**Crystals of space group P3m1: calculated elastic constant C33, minimum optical phonon frequency and Poisson's ratio**

The table lists the elastic constant C33, minimum optical phonon frequency and Poisson's ratio of 11 crystals of space group P3m1, as calculated at the Stillinger-Weber level with LAMMPS.

```
crystal     C33 (GPa)  min. optical phonon at Γ (cm⁻¹)  Poisson's ratio
Zn5CdSeS5       134.6                               42             0.33
Zn4SeS3         133.9                               59             0.35
Zn7HgTe2S6      128.9                               27             0.35
Zn6CdHgS8       127.0                               28             0.34
Cd4SeS3         117.2                               58             0.23
Zn3Te2S         112.0                               55             0.33
Hg4SeS3         100.2                               35             0.34
Cd4Te2SeS        90.3                               42             0.28
Hg3TeS2          90.3                               37             0.36
ZnHg3Se4         82.6                               30             0.34
Cd5HgTe6         72.4                               23             0.31
```

The extremes of the Poisson's ratio are given by Hg3TeS2 with 0.36 at the upper end and by Cd4SeS3 with 0.23 at the lower end. From the values obtained, no clear connection between the elastic constant C33 and the Poisson's ratio is found. The series Zn4SeS3 0.35, Cd4SeS3 0.23, Hg4SeS3 0.34, where one element is successively replaced by the one below it in the same group, shows no steady trend in the Poisson's ratio.